Calculated volume per atom, minimum direct gap and density for 9 crystals of three elements follow. Method: revPBE, program: Quantum ESPRESSO 7.5. Unlike the other columns, mean atomic mass is fixed by the formula. With revPBE, volumes usually come out slightly above measured values, and densities slightly below.

\begin{tabular}{lrrrrr}
\hline
crystal & structure & volume per atom (Å³) & minimum direct gap (eV) & mean atomic mass (u) & density (g/cm³) \\
\hline
VInO4 & Cmmm & 11.8 & 0.6 & 38 & 5.388 \\
HfPdSn & half-Heusler & 21.9 & 1.3 & 135 & 10.197 \\
TiCoSb & half-Heusler & 17.4 & 1.7 & 76 & 7.289 \\
PbZrO3 & cubic perovskite & 14.9 & 2.5 & 69 & 7.731 \\
GaBiO3 & R-3c & 12.3 & 2.5 & 65 & 8.831 \\
CdAl2O4 & spinel & 11.1 & 2.7 & 33 & 4.942 \\
BaTiO3 & R3m & 13.9 & 3.3 & 47 & 5.572 \\
TiSiO4 & I-4 & 21.1 & 4.2 & 23 & 1.836 \\
SiGeO4 & I-4 & 16.3 & 4.7 & 27 & 2.792 \\
\hline
\end{tabular}

Minimum direct gap and mean atomic mass tend to move in opposite directions: where minimum direct gap is larger, mean atomic mass is usually lower. PbZrO3 and VInO4 break the pattern. Minimum direct gap: 2.5 eV for PbZrO3, 0.6 eV for VInO4. Mean atomic mass: 69 u for PbZrO3, 38 u for VInO4, so the mean atomic mass of PbZrO3 is higher. Of all entries, SiGeO4 shows the largest minimum direct gap (4.7 eV) and VInO4 the smallest (0.6 eV).